### Computed densities of states near the Fermi level for crystals with the rutile structure

Calculated values of the densities of states near the Fermi level are reported for 10 crystals with the rutile structure. GPAW was used throughout, with PBEsol as the method. The crystal structures had been relaxed beforehand with PBE. No calculation is involved in the mean atomic mass, which is fixed by the formula of each compound.

```
crystal  mean atomic mass (u)  DOS within 0.2 eV of the Fermi level (states/eV per atom)
FeCl2                    42.2                                                        1.2
CuO2                     31.8                                                        1.0
GeTe2                   109.3                                                        0.9
RuO2                     44.4                                                        0.6
GeSe2                    76.9                                                        0.6
NbO2                     41.6                                                        0.5
VO2                      27.6                                                        0.5
IrO2                     74.7                                                        0.5
Ti2N                     36.6                                                        0.5
TaO2                     71.0                                                        0.4
```

The lowest density of states near the Fermi level is obtained for TaO2, with 0.4 states/eV per atom, and the highest for FeCl2, with 1.2 states/eV per atom. The density of states near the Fermi level does not vary in any systematic way with the mean atomic mass for these crystals.